The following table gives calculated values for the mean nearest-neighbour distance and formation energy of 16 crystals of space group C2/m. The calculations were carried out in the unnamed code with PBEsol. Only the mean atomic mass is not a calculated quantity here, as it follows from the formula.

| crystal | mean nearest-neighbour distance (Å) | mean atomic mass (u) | formation energy (eV/atom) |
|---|---|---|---|
| YScN2 | 2.28 | 40.47 | −1.895 |
| LuScNi4O8 | 1.91 | 41.62 | −1.753 |
| Co3PdSi8 | 2.30 | 42.32 | −0.521 |
| ZrTi2Mo2N5 | 2.07 | 44.89 | −1.286 |
| Sr3Ru2S7 | 2.49 | 57.45 | −1.093 |
| Zr5HfN6 | 2.26 | 59.89 | −1.930 |
| HfTiMo2Si4 | 2.52 | 66.32 | −0.451 |
| Hf4VCr2N7 | 2.13 | 69.07 | −1.349 |
| HfCoNiSi2 | 2.34 | 70.46 | −0.817 |
| Y2ScAu3O6 | 2.06 | 75.81 | −2.256 |
| Cs2InCuO2 | 2.27 | 79.36 | −0.791 |
| Ge3Sn | 2.51 | 84.15 | 0.073 |
| ZrHf3N4 | 2.24 | 85.34 | −1.895 |
| In2NiAu | 2.65 | 121.33 | −0.175 |
| Ta2NbTe6 | 2.73 | 135.60 | −0.421 |
| ZnSn2Pb3Te6 | 3.03 | 140.83 | −0.284 |

In most cases, a crystal whose formation energy is higher also has a mean nearest-neighbour distance that is larger. The tendency does not hold for every pair. Compare ZrTi2Mo2N5 and YScN2: ZrTi2Mo2N5 has the higher formation energy (−1.286 eV/atom against −1.895 eV/atom), while its mean nearest-neighbour distance is smaller (2.07 Å against 2.28 Å). Among these crystals, the mean nearest-neighbour distance is largest for ZnSn2Pb3Te6 and smallest for LuScNi4O8, with values of 3.03 Å and 1.91 Å respectively.